We begin with a table of 11 crystals of space group P31m and their band gaps. The values come from calculations with HSE06, carried out in VASP. These calculations start from structures that had been relaxed with PBEsol, not with the method used for the values themselves. The mean atomic mass in the table is not a result of the calculations. It follows directly from the formula.

```
crystal	band gap (eV)	mean atomic mass (u)
NaCu3Ag2Cl6	2.350	53.51
Na2Cu3AgCl6	2.601	46.43
Tl4Au6S5	1.335	143.98
ScGa3In2N6	2.608	47.32
Al3In3Sb2As3P	1.244	77.06
Al2Ga3InSb6	0.684	92.38
ScAl3In2N6	3.320	36.63
Pt3TeSe5	0.000	123.08
AlGa3In2As6	0.904	76.28
Mg2Zn3CdS6	3.426	45.79
ScAl2B3N6	4.931	17.95
```

Among the crystals in the table, ScAl2B3N6 has the largest band gap (4.931 eV), and Pt3TeSe5 has the smallest band gap (0.000 eV). Crystals with a higher mean atomic mass tend to have a smaller band gap. We should not read too much into this tendency. For Tl4Au6S5 the mean atomic mass is 143.98 u and for Al2Ga3InSb6 it is 92.38 u, so Tl4Au6S5 has the higher mean atomic mass. Its band gap, however, is larger, at 1.335 eV against 0.684 eV. Among the crystals, 3 contain nitrogen. Their mean band gap is 3.620 eV, against 1.568 eV for the other crystals.